## Calculated density and minimum optical phonon frequency for crystals of three elements

Calculations with r2SCAN in the unnamed code gave the density and minimum optical phonon frequency for 8 crystals of three elements, which are tabulated below.

```
crystal  structure  density (g/cm³)  min. optical phonon at Γ (cm⁻¹)
TaAlPt2     P4/mmm           16.314                               84
SrPb3O4       I4mm            7.836                               58
SrCd2O3       Cmmm            6.182                             −157
In6As5N       P31m            5.775                               46
Ga3As2P       Imm2            4.935                               84
PaNa3F8     I4/mmm            4.720                               60
ZrIn2F6       C2/m            4.144                               26
Al2GaP3       P3m1            2.930                               88
```

The values gave no indication of a clear link between the minimum optical phonon frequency and the density. The extremes of the minimum optical phonon frequency were 88 cm⁻¹ for Al2GaP3 and −157 cm⁻¹ for SrCd2O3.

Imaginary phonon frequencies were listed as negative values in the table, and their presence showed that the structure was unstable in the form considered.